The table below lists the change in volume per atom and distance to the site's neighbours of 12 gallium-doped crystals, which we calculate with GFN1-xTB in tblite.

```
crystal,crystal structure,defect,change in volume (%),mean distance to neighbours (Å)
Si5Ge3,R3m,"Ga-doped, cell of 32 atoms",1.2,2.5082
SiGe5,P3m1,"Ga-doped, cell of 24 atoms",1.0,2.5403
SiGe4Sn,P3m1,"Ga-doped, cell of 24 atoms",0.9,2.5363
Si7Ge3Sn2,P3m1,"Ga-doped, cell of 36 atoms",0.7,2.5639
Al2AsP,R3m,"Ga-doped, cell of 32 atoms",0.5,2.4815
Al4AsP3,R3m,"Ga-doped, cell of 32 atoms",0.2,2.4641
Si11Sn,Cm,"Ga-doped, cell of 36 atoms",0.1,2.5856
Si3Sn,R3m,"Ga-doped, cell of 28 atoms",-0.4,2.4882
Si4Ge3Sn,R3m,"Ga-doped, cell of 32 atoms",-0.5,2.4651
SiGe2Sn,Pmn2_1,"Ga-doped, cell of 32 atoms",-0.5,2.5217
Si2GeSn,Pmm2,"Ga-doped, −2.4% biaxial strain in the (001) plane, cell of 32 atoms",-1.0,2.5740
GeSn,R-3m,"Ga-doped, cell of 28 atoms",-1.0,2.5594
```

- Across the table, distance to the site's neighbours and change in volume per atom vary without a clear pattern between them.
- Compare Ga-doped Si7Ge3Sn2 and Ga-doped GeSn: almost equal in distance to the site's neighbours (2.5639 Å, 2.5594 Å), they part clearly in change in volume per atom (0.7 %, -1.0 %).
- For the 8 crystals that contain tin, the mean distance to the site's neighbours is 2.5368 Å. For all others it is 2.4985 Å.